### Crystals that contain barium: minimum direct gap, minimum optical phonon frequency and shear modulus

This table summarizes minimum direct gap, minimum optical phonon frequency and shear modulus of 6 crystals that contain barium, as computed at the r2SCAN level with VASP.

```
crystal   structure  minimum direct gap (eV)  min. optical phonon at Γ (cm⁻¹)  shear modulus (GPa)
Ba2YNbO6      Fm-3m                    3.523                            −79.6                85.04
BaGeF6         R-3m                    6.905                            −45.5                28.56
BaSi2        P4_132                    0.181                             58.7                38.72
BaPbO3         Imma                    0.297                             64.5                41.68
BaCu2S2      I4/mmm                    0.749                             77.6                33.55
Ba2BiPO6      Fm-3m                    3.449                            108.8                75.61
```

Within this table, minimum direct gap gives little indication of shear modulus. Among all entries, Ba2YNbO6 has the highest shear modulus at 85.04 GPa, while BaGeF6 has the lowest at 28.56 GPa.

Any negative frequency in this table represents an imaginary phonon mode. Such modes indicate that the structure is unstable in its present form.